**Crystals that contain silicon: band gap, bulk modulus, density of states near the Fermi level and Debye temperature**

The band gap, bulk modulus, density of states near the Fermi level and Debye temperature of 15 crystals that contain silicon were calculated with LDA, using CP2K 2026.2, and are given in the table.

\begin{tabular}{lrrrrr}
\hline
crystal & structure & band gap (eV) & bulk modulus (GPa) & DOS within 0.2 eV of the Fermi level (states/eV per atom) & elastic Debye temperature (K) \\
\hline
VSi2 & P6\_422 & 0.0 & 193.1 & 0.57 & 827.8 \\
VSi2 & P6\_222 & 0.0 & 193.1 & 0.57 & 827.9 \\
MnSi2 & I4/mmm & 0.0 & 208.6 & 0.31 & 731.5 \\
SiSn & R-3m & 0.0 & 59.4 & 0.17 & 279.1 \\
ZrSi & Pnma & 0.0 & 158.6 & 0.25 & 539.8 \\
CaScSiH & P-6m2 & 0.0 & 64.3 & 0.16 & 426.4 \\
Si2Ge2PbC & Imm2 & 0.0 & 91.9 & 0.02 & 400.6 \\
SiGe & rock salt & 0.0 & 93.8 & 0.42 & 334.7 \\
SiGePbC & P3m1 & 0.0 & 91.8 & 0.08 & 360.8 \\
VCo2Si2 & I4/mmm & 0.0 & 213.6 & 0.69 & 534.7 \\
MnSi2 & I4/mcm & 0.0 & 203.3 & 0.59 & 717.6 \\
Si5C & P3m1 & 0.0 & 108.7 & 0.11 & 647.9 \\
Si4GeSn3 & Cm & 0.0 & 65.9 & 0.11 & 329.6 \\
SiGe2Pb & Pmm2 & 0.0 & 62.1 & 0.04 & 284.4 \\
Si2Ge2SnC & Imm2 & 0.0 & 99.6 & 0.20 & 468.4 \\
\hline
\end{tabular}

On the whole, bulk modulus follows Debye temperature: the higher the Debye temperature, the higher the bulk modulus, with exceptions. VSi2 (P6_422) and VCo2Si2 go against this: VSi2 (P6_422) has the higher Debye temperature (827.8 K against 534.7 K) but the lower bulk modulus (193.1 GPa against 213.6 GPa). Of all entries, VSi2 (P6_222) has the highest Debye temperature, 827.9 K, and SiSn the lowest Debye temperature, 279.1 K.

These results do not tell whether every crystal here can be made, and some exist only on paper.